Listed are 8 films with (10-10) faces with their minimum direct gap, ionisation energy and electron affinity, as calculated by WC in GPAW. Structures relaxed previously with PBEsol were used for these calculations.

```
crystal        crystal structure    film  minimum direct gap (eV)  ionisation energy (eV)  electron affinity (eV)
InAs(10-10)             wurtzite  14.9 Å                      0.4                    4.85                   4.454
InSb(10-10)             wurtzite  11.9 Å                      0.6                    4.45                   3.822
BP(10-10)               wurtzite  11.0 Å                      1.6                    4.83                   4.272
AlAs(10-10)             wurtzite  17.4 Å                      1.6                    5.34                   3.870
ZnSe(10-10)             wurtzite   6.9 Å                      1.9                    5.72                   3.826
CdTe(10-10)             wurtzite   4.0 Å                      1.9                    5.30                   3.354
ScAuO2(10-10)           P6_3/mmc  11.2 Å                      2.0                    5.26                   3.338
SiO2(10-10)               P3_221  11.4 Å                      2.6                    7.41                   4.774
```

The minimum direct gap is largest for SiO2(10-10), with 2.6 eV, and smallest for InAs(10-10), with 0.4 eV. A general tendency is seen: as the minimum direct gap becomes larger, the ionisation energy mostly becomes higher too. One departure from this is found for ScAuO2(10-10) compared with AlAs(10-10). The minimum direct gap is larger for ScAuO2(10-10) (2.0 eV against 1.6 eV), but the ionisation energy is lower (5.26 eV against 5.34 eV).